Table of net spin moment per atom and density of states near the Fermi level for crystals that contain platinum

Calculated here with WC in FLEUR MaX-R8.1: net spin moment per atom and density of states near the Fermi level of 9 crystals that contain platinum, one row per crystal. No relaxation was part of these runs. The structures had already been relaxed with PBEsol. The mean atomic mass follows from the formula alone and is not an output of the runs.

| crystal | mean atomic mass (u) | net moment per atom (μB) | DOS within 0.2 eV of the Fermi level (states/eV per atom) |
|---|---|---|---|
| Fe5Ni3Pt2 (P4/mmm) | 85 | 1.596 | 0.7 |
| Ni7Pt (C2/m) | 76 | 0.594 | 1.6 |
| CoNiPtRu (Pmmm) | 103 | 0.608 | 1.6 |
| CoNiPtRu3 (P4mm) | 103 | 0.186 | 1.3 |
| FeCoPt (P3m1) | 103 | 1.531 | 1.2 |
| MnFeCoPt (Pmmm) | 91 | 1.018 | 1.5 |
| Fe2PdPt (C2/m) | 103 | 1.576 | 0.8 |
| MnCoNiPt (Imma) | 92 | 1.225 | 1.3 |
| Fe2Pt (R32) | 102 | 1.877 | 1.1 |

Set side by side, density of states near the Fermi level and net spin moment per atom mostly run against each other, a higher density of states near the Fermi level going with a smaller net spin moment per atom. Not every pair follows the tendency. The density of states near the Fermi level of CoNiPtRu is higher than that of CoNiPtRu3 (1.6 states/eV per atom versus 1.3 states/eV per atom), while its net spin moment per atom of 0.608 μB is larger than the 0.186 μB of CoNiPtRu3. At the top of the range sits Fe2Pt, with a net spin moment per atom of 1.877 μB. CoNiPtRu3 is at the bottom with 0.186 μB.